**Ionisation energy, mean nearest-neighbour distance and surface energy calculated for films that contain gallium**

Using the unnamed code with r2SCAN, we computed the ionisation energy, mean nearest-neighbour distance and surface energy of 13 films that contain gallium. The results are listed in the table.

| crystal | crystal structure | film | ionisation energy (eV) | mean nearest-neighbour distance (Å) | surface energy (J/m²) |
|---|---|---|---|---|---|
| AlGaO3(100) | C2/m | 6.0 Å | 7.5 | 1.8046 | 0.588 |
| GaAlN2(11-20) | P3m1 | 4.8 Å | 5.6 | 1.8364 | 2.312 |
| AlGa2N3(100) | Imm2 | 4.7 Å | 5.6 | 1.8397 | 2.280 |
| Ga2O3(010) | Pbcn | 7.5 Å | 6.8 | 1.8966 | 1.732 |
| ScGaN2(10-10) | R-3m | 3.6 Å | 4.4 | 1.9622 | 1.857 |
| Sc2GaN3(100) | Cmc2_1 | 16.1 Å | 3.0 | 2.0030 | 1.656 |
| Sc3GaN4(100) | I4/mmm | 6.7 Å | 4.0 | 2.1566 | 1.219 |
| Ga3As2P(100) | I-4m2 | 8.0 Å | 5.3 | 2.3854 | 0.767 |
| AlGa2As3(100) | Imm2 | 4.0 Å | 5.6 | 2.3854 | 0.610 |
| Al4GaAs4P(11-20) | R3m | 8.0 Å | 5.6 | 2.4015 | 0.842 |
| AlGaSbP(11-20) | R3m | 8.3 Å | 5.3 | 2.4243 | 0.565 |
| Ga3InSb2As2(11-20) | P3m1 | 6.4 Å | 5.2 | 2.5238 | 0.436 |
| GaInSb2(11-20) | R3m | 6.7 Å | 4.8 | 2.6985 | 0.492 |

When the crystals were compared, those with a higher surface energy mostly had a smaller mean nearest-neighbour distance. Sc2GaN3(100) and AlGaO3(100) went against this. With 1.656 J/m², Sc2GaN3(100) had a higher surface energy than AlGaO3(100), which had 0.588 J/m². Even so, the mean nearest-neighbour distance of Sc2GaN3(100), 2.0030 Å, was larger than that of AlGaO3(100), 1.8046 Å. At the top end, the mean nearest-neighbour distance of GaInSb2(11-20) was 2.6985 Å. At the bottom end was AlGaO3(100), with a mean nearest-neighbour distance of 1.8046 Å.